**Calculated volume per atom, formation energy and density of states near the Fermi level of crystals that contain niobium**

Using VASP 6.6.1 with mBEEF, we calculated the volume per atom, formation energy and density of states near the Fermi level of 6 crystals that contain niobium. The results are tabulated here. No calculation enters the mean atomic mass, which is fixed by the formula.

```
crystal          volume per atom (Å³)  formation energy (eV/atom)  DOS within 0.2 eV of the Fermi level (states/eV per atom)  mean atomic mass (u)
NbWMo2 (P4/mmm)                  15.8                     -0.1062                                                      0.477                   117
NbAu3 (P4/mmm)                   16.9                     -0.1787                                                      0.526                   171
Nb6AlSn (Pm-3)                   17.6                     -0.2259                                                      1.335                    88
ZrNbWC3 (P3m1)                   11.2                     -0.4394                                                      0.338                    67
TiNbWC3 (P3m1)                   10.4                     -0.4462                                                      0.353                    60
HfNbWC3 (P3m1)                   11.1                     -0.4656                                                      0.333                    82
```

Crystals with a larger volume per atom tend to have a higher density of states near the Fermi level as well. Compared with TiNbWC3, ZrNbWC3 has a larger volume per atom (11.2 Å³ versus 10.4 Å³) and yet a lower density of states near the Fermi level (0.338 states/eV per atom versus 0.353 states/eV per atom). With 1.335 states/eV per atom, the density of states near the Fermi level of Nb6AlSn is the highest in the set. At the other end, HfNbWC3 has 0.333 states/eV per atom.